## Calculated values of density of states near the Fermi level and work function for films that contain gallium

This table gives the density of states near the Fermi level and work function of 12 films that contain gallium. All values were calculated with PBEsol using VASP.

| crystal | crystal structure | film | DOS within 0.2 eV of the Fermi level (states/eV per atom) | work function (eV) |
|---|---|---|---|---|
| GaCo3(0001) | P6_3/mmc | 6.1 Å | 1.3 | 4.928 |
| GaSb(100) | I-4m2 | 8.2 Å | 0.4 | 4.562 |
| TaGa3(100) | I4/mmm | 7.6 Å | 0.5 | 4.527 |
| Ga2AsN(11-20) | R3m | 5.4 Å | 0.4 | 4.449 |
| GaInPt(110) | half-Heusler | 8.7 Å | 0.4 | 4.429 |
| GaIn3Pt2(111) | – | 15 Å, Ga at the surface | 0.4 | 4.413 |
| V2Ga5(100) | P4/mbm | 8.9 Å | 0.8 | 4.387 |
| Al3Ga2(010) | Immm | 4.1 Å | 0.6 | 4.363 |
| AlGa3Au4(001) | – | 13 Å, Al at the surface | 0.3 | 4.359 |
| Ga4Ru3(001) | C2/m | 9.6 Å | 0.9 | 4.330 |
| GaInSb2(010) | Cm | 14.1 Å | 0.4 | 4.293 |
| Ca3GaAg2(001) | – | 14 Å, Ga at the surface | 0.6 | 3.231 |

The densities of states near the Fermi level show no clear dependence on the work functions in this table. Of the crystals in the table, GaCo3(0001) has the largest work function (4.928 eV) and Ca3GaAg2(001) the smallest (3.231 eV).